### Thallium-doped crystals: substitution energy and distance to the site's neighbours

For 14 thallium-doped crystals we calculated the substitution energy and distance to the site's neighbours with PBEsol, running VASP 6.6.1, and the results are summarised below.

| crystal | crystal structure | defect | substitution energy (eV) | mean distance to neighbours (Å) |
|---|---|---|---|---|
| MgCdSn2O6 | R3 | Tl-doped, cell of 40 atoms | 1.70 | 2.3935 |
| Ta2Cd2O7 | Fd-3m | Tl-doped, cell of 44 atoms | 1.01 | 2.3974 |
| NiSi3P4 | Fmm2 | Tl-doped, +0.75% biaxial strain in the (110) plane, cell of 32 atoms | 1.65 | 2.5155 |
| MgHgS2 | R3m | Tl-doped, +1.5% biaxial strain in the (0001) plane, cell of 28 atoms | 0.53 | 2.6694 |
| Sc2AlSi2 | P4/mbm | Tl-doped, cell of 30 atoms | 1.27 | 2.7315 |
| PbSO3 | P2_1/m | Tl-doped, cell of 30 atoms | 1.81 | 2.8158 |
| CsRbSb2O6 | Fm-3m | Tl-doped, cell of 40 atoms | 1.63 | 2.8239 |
| KNiF3 | cubic perovskite | Tl-doped, cell of 30 atoms | 2.48 | 2.8540 |
| BaSnO3 | cubic perovskite | Tl-doped, cell of 40 atoms | 6.34 | 2.9166 |
| SnPb3S4 | P4/mmm | Tl-doped, cell of 32 atoms | 0.31 | 3.0596 |
| SnSb2Te4 | – | Tl-doped, sheet, cell of 28 atoms | 0.54 | 3.1742 |
| KNa3Al2In2 | P-4m2 | Tl-doped, cell of 32 atoms | 0.06 | 3.2049 |
| MgPb2Te2Se | P3m1 | Tl-doped, cell of 24 atoms | 0.54 | 3.2066 |
| Cs2LiYCl6 | Fm-3m | Tl-doped, cell of 40 atoms | 2.50 | 3.6099 |

The substitution energy and the distance to the site's neighbours do not appear to be related here in any clear way. Of the crystals listed, 5 contain oxygen. Their mean distance to the site's neighbours is 2.6694 Å, compared with 3.0028 Å for the rest.

Each defect is neutral, and its energy assumes atoms are exchanged with the pure elements.